This entry collects 16 crystals that contain tantalum. For each one I list the volume per atom and elastic constant C44, calculated in UPET at the PET-OMAD-S level.

```
crystal,volume per atom (Å³),C44 (GPa)
TaZnSb2 (R3m),28.84,0.9
TaAs (rock salt),17.73,12.2
TaAu (P4/mmm),16.87,121.8
TaMo (P4/nmm),16.40,60.4
Ta2AgRu (I4/mmm),15.99,101.5
TaNb2WP4 (R3m),15.88,108.0
HfTaCu2 (P-6m2),15.81,38.2
Ti2TaNbRu4 (P4/mmm),14.85,83.7
TaCu (CsCl type),14.61,61.8
Ta4V6SiGe (P-3m1),14.42,81.8
TaC (P6_3/mmc),12.92,130.0
Ta3Nb2C5 (R3m),12.78,81.8
Hf4TaC5 (R-3m),11.94,200.1
ScTaC2 (R-3m),11.44,179.8
TaC (rock salt),10.94,107.5
HfTa3B8 (P6/mmm),9.18,230.4
```

The volume per atom and the elastic constant C44 tend to move in opposite directions in this table, although a few rows break the pattern. Compare TaAu and TaCu. The volume per atom of TaAu is larger (16.87 Å³ against 14.61 Å³), and still its elastic constant C44 is higher (121.8 GPa against 61.8 GPa). TaNb2WP4 and Ta3Nb2C5 likewise do not fit. I get a larger volume per atom for TaNb2WP4 (15.88 Å³) than for Ta3Nb2C5 (12.78 Å³), and still the elastic constant C44 of TaNb2WP4 (108.0 GPa) is higher than that of Ta3Nb2C5 (81.8 GPa). Averaged over the 3 crystals that contain hafnium, the elastic constant C44 is 156.2 GPa. For the rest it is 87.0 GPa.